Below are the formation energy, longitudinal speed of sound and elastic constant C11 for 11 crystals of space group P-43m. All values come from MACE-MPA-0 calculations that I ran in MACE 0.3.16.

```
crystal	formation energy (eV/atom)	longitudinal speed of sound (km/s)	C11 (GPa)
Hg3Sb2P4	0.34	2.954	61.2
Ag4SO	-0.16	3.221	58.9
Ga3In5Pt4	-0.50	3.257	106.4
Ga3In5Ir4	-0.19	3.275	123.9
Nb2Cd3Sb4	0.16	3.549	73.6
Nb2Cd3As4	0.00	3.644	81.9
NaSrIn3P4	-0.31	4.017	62.9
Nb2Cd3P4	-0.08	4.651	121.3
Zn3CdO4	-1.44	5.270	138.4
V4Fe7RhSi4	-0.50	7.640	402.0
GaB3P4	-0.20	7.668	174.9
```

The data show a positive link between elastic constant C11 and longitudinal speed of sound, although some crystals may not follow it. An example against the trend: Ga3In5Pt4 has a higher elastic constant C11 than NaSrIn3P4, 106.4 GPa compared with 62.9 GPa, and still a lower longitudinal speed of sound, 3.257 km/s compared with 4.017 km/s. I find the highest elastic constant C11 for V4Fe7RhSi4, 402.0 GPa, and the lowest elastic constant C11 for Ag4SO, 58.9 GPa.